This table lists net spin moment per atom and density of states near the Fermi level for 6 films with (010) faces. All values were calculated with LDA in FLEUR MaX-R8.1. Geometries were taken from a PBEsol relaxation done beforehand.

```
crystal,crystal structure,film,net moment per atom (μB),DOS within 0.2 eV of the Fermi level (states/eV per atom)
NiCuRu(010),Imm2,3.6 Å,0.29,1.8
FeCoRu(010),–,"8 Å, Ru at the surface",1.30,1.5
CrMo(010),Cmmm,6.4 Å,0.00,1.2
FeCo(010),Cmmm,11.9 Å,2.12,1.1
Fe2Co(010),–,"8 Å, Fe at the surface",2.23,1.1
FeB4(010),Pnnm,13.2 Å,0.02,0.2
```

The net spin moment per atom does not follow the density of states near the Fermi level in any clear way here. The density of states near the Fermi level ranges from 0.2 states/eV per atom for FeB4(010) to 1.8 states/eV per atom for NiCuRu(010).